Band gap and effective electron mass calculated for crystals of space group C2/m

This table reports the band gap and effective electron mass of 12 crystals of space group C2/m, calculated with r2SCAN+rVV10 using the unnamed plane-wave code. No calculation is involved in the mean atomic mass, which follows from the composition given by the formula.

| crystal | band gap (eV) | mean atomic mass (u) | electron mass (mₑ) |
|---|---|---|---|
| AlIn6N7 | 0.806 | 58.14 | 0.119 |
| Bi4Sb2Te8S | 0.421 | 142.15 | 0.123 |
| SnBiSbTe4 | 0.540 | 137.12 | 0.156 |
| Mg4Cd3O7 | 1.627 | 39.03 | 0.267 |
| Mg4Zn2CdO7 | 2.287 | 32.31 | 0.293 |
| Mg4Zn3O7 | 2.972 | 28.95 | 0.310 |
| InS | 1.409 | 73.44 | 0.310 |
| Sr2Sb2S3O2 | 1.289 | 60.77 | 0.381 |
| Sc4InN5 | 1.089 | 36.47 | 0.416 |
| TiPtS4 | 0.441 | 61.86 | 0.441 |
| HfSn3Se2S6 | 0.803 | 73.74 | 0.517 |
| PdSiS3 | 1.333 | 46.14 | 0.547 |

At the upper end of the range of effective electron mass lies PdSiS3 with 0.547 mₑ, and at the lower end AlIn6N7 with 0.119 mₑ. Here the mean atomic mass and the effective electron mass appear to be largely unrelated. A similar mean atomic mass does not guarantee a similar effective electron mass: InS and HfSn3Se2S6 have 73.44 u and 73.74 u, respectively, but 0.310 mₑ and 0.517 mₑ. On average, crystals that contain antimony (3 of them) show an effective electron mass of 0.220 mₑ, and the others one of 0.358 mₑ.